Values of lattice parameter a and density of states near the Fermi level were computed with rev-vdW-DF2 in CP2K 2026.2 for 9 crystals of the CsCl type. They are listed below. The column of mean atomic mass is derived from the formula of each crystal rather than calculated.

```
crystal   a (Å)  mean atomic mass (u)  DOS within 0.2 eV of the Fermi level (states/eV per atom)
AgW      3.2095                 145.9                                                       1.26
ZrOs     3.2756                 140.7                                                       0.24
CaHg     3.7706                 120.3                                                       0.61
TiOs     3.0817                 119.0                                                       0.22
LaZn     3.7610                 102.1                                                       1.02
NbRu     3.1706                  97.0                                                       1.60
YZn      3.5592                  77.1                                                       1.15
TiRu     3.0705                  74.5                                                       0.26
ScZn     3.3327                  55.2                                                       0.99
```

The density of states near the Fermi level ranges from 0.22 states/eV per atom for TiOs to 1.60 states/eV per atom for NbRu. The values show no clear connection between density of states near the Fermi level and lattice parameter a. In the series ScZn 0.99 states/eV per atom, YZn 1.15 states/eV per atom, LaZn 1.02 states/eV per atom, one element is replaced by the next one down its group, but the density of states near the Fermi level does not change in one direction throughout.